Point defects in crystals that contain nitrogen: maximum atomic spin moment and maximum gap near the Fermi level

What follows is a table of 11 point defects in crystals that contain nitrogen. The maximum atomic spin moment and maximum gap near the Fermi level in it were calculated at the LDA level with VASP 6.6.1. The crystal structures were relaxed beforehand with PBE, not with the method used for these values.

```
crystal,crystal structure,defect,max. spin moment of an atom (μB),max. gap near the Fermi level (eV)
Al5GaN6,Cm,"N vacancy (site 6 of 6), cell of 35 atoms",0.038,2.51
Sc2AlN3,P-3m1,"Sc vacancy (site 3 of 3), cell of 47 atoms",0.080,0.62
BN,I-4m2,"N vacancy, −2% biaxial strain in the (001) plane, cell of 31 atoms",0.109,2.98
Hf5SiN8,F-43m,"Hf vacancy (4-fold site), cell of 27 atoms",0.173,1.10
NaYZnN2,I4mm,"Au-doped, cell of 25 atoms",0.259,0.75
AlN,wurtzite,"C-doped, cell of 48 atoms",0.268,3.42
Si2GeN4,Pm,"Si vacancy (site 4 of 4), cell of 27 atoms",0.316,2.57
AlB2N3,Cmc2_1,"Al vacancy, cell of 47 atoms",0.326,3.92
Si3Ge3N8,Pm,"Si vacancy (site 1 of 3), cell of 27 atoms",0.332,2.32
InAlN2,Pmn2_1,"In vacancy, cell of 31 atoms",0.398,0.80
Ge5SnN8,Pm,"Ge vacancy (site 1 of 5), cell of 27 atoms",0.668,0.70
```

If you compare the maximum gap near the Fermi level column with the maximum atomic spin moment column, there is no clear pattern between them in this set. The maximum gap near the Fermi level ranges from 0.62 eV for the Sc vacancy in Sc2AlN3 up to 3.92 eV for the Al vacancy in AlB2N3.